The table below gives the shear modulus and minimum optical phonon frequency of 7 crystals of two elements. All values were obtained from MACE-MPA-0 calculations carried out in MACE.

```
crystal	shear modulus (GPa)	min. optical phonon at Γ (cm⁻¹)
CuSn4 (Ccce)	9	23.94
Au3Pd (Cu3Au type)	33	86.01
ZnCu7 (P2/m)	44	71.17
Si13Ge (Cm)	48	99.29
MoSn2 (P6_422)	50	66.32
Fe2Pd (I4/mmm)	51	124.61
Al2Co (P2/m)	55	105.44
```

A higher shear modulus is, on the whole, accompanied by a higher minimum optical phonon frequency. The comparison of MoSn2 with Au3Pd runs counter to this trend. Although MoSn2 has the higher shear modulus of the two (50 GPa against 33 GPa), its minimum optical phonon frequency is lower (66.32 cm⁻¹ against 86.01 cm⁻¹).